## The lattice parameter a and minimum optical phonon frequency of crystals of the NiAs type

Calculations with PBE, performed in GPAW, provide the lattice parameter a and minimum optical phonon frequency of 8 crystals of the NiAs type, which are shown in the table. Unlike the other columns, the mean atomic mass is not calculated but is fixed by the chemical formula.

```
crystal  a (Å)  mean atomic mass (u)  min. optical phonon at Γ (cm⁻¹)
PdSb      4.14                   114                             80.0
FeSe      3.84                    67                             91.0
TaN       2.92                    97                            116.1
PtPb      4.37                   201                             67.3
GaTe      4.09                    99                             64.4
NbN       2.98                    53                            171.1
GaSn      4.37                    94                             84.2
ZrN       3.19                    53                            182.0
```

The values of minimum optical phonon frequency span the interval between GaTe, at 64.4 cm⁻¹, and ZrN, at 182.0 cm⁻¹. Crystals with a higher mean atomic mass tend to have a lower minimum optical phonon frequency, although the relation is not strict. A case that does not fit is that of PdSb and GaTe. The mean atomic mass is 114 u for PdSb and 99 u for GaTe, and the minimum optical phonon frequency is 80.0 cm⁻¹ and 64.4 cm⁻¹, so the crystal with the higher mean atomic mass here has the higher minimum optical phonon frequency. If the table is divided into the 3 crystals that contain nitrogen and the others, the mean minimum optical phonon frequency of the two groups is 156.4 cm⁻¹ and 77.4 cm⁻¹ respectively.